For 7 crystals that contain calcium, the band gap, volume per atom and density were calculated in VASP 6.6.1 at the RPBE level and are listed in the table. Mean atomic masses come directly from the formulas, not from the calculations. Densities from RPBE are usually slightly too low, because the calculated volumes are slightly larger than measured.

```
crystal    structure  mean atomic mass (u)  band gap (eV)  volume per atom (Å³)  density (g/cm³)
BaCa2PbO      P4/mmm                    88          0.000                28.483            5.138
CaAl9Pt2      P6/mmm                    56          0.000                19.449            4.789
SrCaTi2O6      Fm-3m                    32          1.792                12.330            4.302
CaCd       CsCl type                    76          0.000                30.181            4.195
BaCa2PbSe     P4/mmm                   101          0.000                40.127            4.168
CaTe       rock salt                    84          1.755                34.158            4.076
CaTiAl2O6      I-42m                    24          1.325                10.076            3.921
```

At the two ends of the volume per atom range are BaCa2PbSe, with 40.127 Å³, and CaTiAl2O6, with 10.076 Å³. Crystals with a larger volume per atom mostly have a higher mean atomic mass as well. The tendency does not hold for CaCd and BaCa2PbO. With a volume per atom of 30.181 Å³ against 28.483 Å³, CaCd still has a mean atomic mass of 76 u, which is lower than the 88 u of BaCa2PbO. The mean volume per atom is 16.963 Å³ for the 3 crystals that contain oxygen and 30.979 Å³ for all others.